# Crystals with the rock-salt structure compared by mean nearest-neighbour distance, density and minimum direct gap

Below are the mean nearest-neighbour distance, density and minimum direct gap of 6 crystals with the rock-salt structure. Each value comes from a revPBE calculation carried out in Quantum ESPRESSO.

\begin{tabular}{lrrr}
\hline
crystal & mean nearest-neighbour distance (Å) & density (g/cm³) & minimum direct gap (eV) \\
\hline
CaS & 2.882 & 2.503 & 3.31 \\
CaO & 2.433 & 3.234 & 4.13 \\
SrS & 3.056 & 3.482 & 3.14 \\
CaSe & 3.009 & 3.628 & 3.09 \\
CaTe & 3.230 & 4.130 & 2.72 \\
GaN & 2.145 & 7.046 & 2.29 \\
\hline
\end{tabular}

Among these crystals, GaN has the smallest mean nearest-neighbour distance, 2.145 Å, and CaTe the largest, 3.230 Å. Sorting the crystals by mean nearest-neighbour distance leaves their minimum direct gap without any recognisable pattern.